For 14 crystals that contain oxygen we calculated the net spin moments per atom with WC, using SIESTA, and the results are collected in the table below. Before the calculations, the structures were relaxed with a different method, PBE. The mean atomic mass listed in the table is taken from the formula rather than from the calculations.

```
crystal     structure  net moment per atom (μB)  mean atomic mass (u)
Mn2HgO4          Fddd                      0.00                 53.49
CaV4Cu3O12       Im-3                      0.00                 31.32
TiVP4O14           P1                      0.05                 22.33
Sr2ZrVO6       P4/mmm                      0.10                 41.34
VP2O7            P2_1                      0.10                 22.49
Mg2CuO3          Immm                      0.13                 26.69
Zn2CdNiO4        Amm2                      0.26                 45.73
Sr2ZrMnO6      P4/mmm                      0.30                 41.74
Cs6Cr2O5           Cm                      0.32                 75.50
VPO4              I-4                      0.33                 24.32
VO2          I4_1/amd                      0.33                 27.65
YCr2BiO6           R3                      0.60                 49.79
CrO2         P4_2/mnm                      0.67                 28.00
MgFe4NiO8         R3m                      0.82                 31.03
```

We see no clear connection between the mean atomic mass and the net spin moment per atom among these crystals. The 3 crystals that contain chromium have a mean net spin moment per atom of 0.53 μB, compared with 0.22 μB for the others. Although the mean atomic mass is almost identical for CaV4Cu3O12 (31.32 u) and MgFe4NiO8 (31.03 u), the net spin moment per atom is 0.00 μB for the former and 0.82 μB for the latter.